Computed mean nearest-neighbour distance, layer spacing and energy above the bulk of sheets that contain tellurium

For 14 sheets that contain tellurium, the mean nearest-neighbour distance, layer spacing and energy above the bulk were calculated with PET-OMAD-S+D3(BJ), using UPET, and are given in the following table.

```
crystal          form  mean nearest-neighbour distance (Å)  layer spacing (Å)  energy above the bulk (J/m²)
SbAsTe2Se    2 layers                               2.8498              9.435                          0.77
W2MoTeS5     2 layers                               2.4185              6.130                          0.90
In2TeSe      2 layers                               2.7149              8.254                          0.50
MoTeSe       4 layers                               2.5723              6.407                          1.04
Al2TeSe      2 layers                               2.5316              8.306                          0.41
Bi2Sb4Te9    2 layers                               2.9989              9.815                          0.78
Mo2TeS3      2 layers                               2.4322              6.207                          0.94
W2TeS3       2 layers                               2.4421              6.257                          0.96
Sb2Te3       2 layers                               2.9928              9.770                          0.82
ZrMoTeO8     2 layers                               1.8276              6.238                          0.51
Bi2TeSe2     3 layers                               2.9087              9.403                          0.68
CdMoTeO6     2 layers                               1.8855              8.845                          0.75
BiSbTe2S     3 layers                               2.9025              9.528                          0.92
Bi2Sb2Te3S3  2 layers                               2.7935              9.371                          0.65
```

The largest mean nearest-neighbour distance in the table belongs to Bi2Sb4Te9, with 2.9989 Å, and the smallest to ZrMoTeO8, with 1.8276 Å. The mean nearest-neighbour distance and the layer spacing tend to rise together across the table. The tendency does not hold for MoTeSe and CdMoTeO6. With a mean nearest-neighbour distance of 2.5723 Å, MoTeSe exceeds CdMoTeO6 (1.8855 Å), but the layer spacing of MoTeSe, 6.407 Å, is smaller than that of CdMoTeO6, 8.845 Å. For MoTeSe and Al2TeSe, nearly equal values of mean nearest-neighbour distance (2.5723 Å, 2.5316 Å) are accompanied by clearly different values of layer spacing (6.407 Å, 8.306 Å).